The table below lists the maximum zone-centre phonon frequency without LO shift, minimum optical phonon frequency and mean nearest-neighbour distance of 11 crystals that contain niobium, all calculated with PET-OMat-S in UPET 0.3.1.

| crystal | structure | max. phonon at Γ, no LO shift (cm⁻¹) | min. optical phonon at Γ (cm⁻¹) | mean nearest-neighbour distance (Å) |
|---|---|---|---|---|
| ZrTiNb2N4 | R3m | 535.70 | 105.4 | 2.199 |
| Hf2TiNb2N5 | R3m | 540.76 | 77.0 | 2.197 |
| Nb8Ni2SiSb | P422 | 417.22 | 91.3 | 2.597 |
| Nb2SeS | P-6m2 | 303.55 | 141.7 | 2.562 |
| NbW4C5 | I4/mmm | 645.06 | 38.9 | 2.173 |
| NbAl3 | I4/mmm | 349.88 | 175.5 | 2.728 |
| NbTeO | Cmmm | 480.42 | 77.7 | 2.338 |
| NbW2C3 | P-6m2 | 722.87 | 76.8 | 2.108 |
| HfTiNb2C4 | R3m | 673.84 | 107.3 | 2.238 |
| TiNbMoN3 | Imm2 | 601.84 | −149.5 | 2.117 |
| Ti4TaNb2Al9 | Pmmm | 327.76 | 78.9 | 2.828 |

If you plot the maximum zone-centre phonon frequency without LO shift against the mean nearest-neighbour distance, most points follow a falling trend, so a larger mean nearest-neighbour distance usually means a lower maximum zone-centre phonon frequency without LO shift. Contrary to this tendency, NbAl3 has a larger mean nearest-neighbour distance than Nb2SeS (2.728 Å against 2.562 Å), while its maximum zone-centre phonon frequency without LO shift is higher (349.88 cm⁻¹ against 303.55 cm⁻¹). The mean nearest-neighbour distance is largest for Ti4TaNb2Al9, at 2.828 Å, and smallest for NbW2C3, at 2.108 Å.

In the table of phonon frequencies, a negative entry is the usual way of writing an imaginary frequency, and whenever one appears it tells us that the structure is not stable in the form we gave it.